A table of outward shift of the neighbours and maximum shift of a host atom for silicon vacancies

We start with 15 silicon vacancies. Their outward shift of the neighbours and maximum shift of a host atom were calculated with PBE in GPAW, and the table shows the results.

| crystal | crystal structure | defect | mean outward shift of neighbours (Å) | max. shift of a host atom (Å) |
|---|---|---|---|---|
| Si3Ge7 | R3m | Si vacancy (site 2 of 3), cell of 29 atoms | −0.283 | 0.43 |
| CaSi2 | P4_332 | Si vacancy, cell of 23 atoms | −0.213 | 0.36 |
| SiGe3 | P-4m2 | Si vacancy, cell of 31 atoms | −0.206 | 0.22 |
| Si9Ge | R3m | Si vacancy (site 8 of 9), cell of 29 atoms | −0.194 | 0.29 |
| Si3Ge2 | R3m | Si vacancy (site 5 of 6), cell of 39 atoms | −0.153 | 0.52 |
| Si7Ge5 | P3m1 | Si vacancy (site 4 of 7), cell of 47 atoms | −0.099 | 0.44 |
| WMoSi3Ge | P2_1/m | Si vacancy (next to 2 Ge, 2 Mo, 3 Si and 3 W), cell of 23 atoms | −0.032 | 0.15 |
| TaSiAs | P4/nmm | Si vacancy, cell of 23 atoms | −0.024 | 0.09 |
| CoSi | P2_13 | Si vacancy, cell of 31 atoms | −0.018 | 0.09 |
| NiSi2 | fluorite | Si vacancy, cell of 23 atoms | 0.047 | 0.06 |
| Si3Ge3N8 | Pm | Si vacancy (site 1 of 3), cell of 27 atoms | 0.053 | 0.24 |
| Si4GeSn2C5 | P3m1 | Si vacancy (site 1 of 4), cell of 35 atoms | 0.084 | 0.39 |
| Si3Ge | Cm | Si vacancy (site 5 of 6), cell of 31 atoms | 0.205 | 0.82 |
| TaSiC2 | P3m1 | Si vacancy (site 1 of 3), cell of 35 atoms | 0.359 | 0.43 |
| Si5Ge | P3m1 | Si vacancy (site 3 of 10), cell of 47 atoms | 0.413 | 0.67 |

We looked for a connection between maximum shift of a host atom and outward shift of the neighbours in these data but found none that is clear. At one end of the range is the Si vacancy in Si5Ge, whose outward shift of the neighbours is largest in the table at 0.413 Å, and at the other end is the Si vacancy in Si3Ge7, whose outward shift of the neighbours is smallest, at −0.283 Å.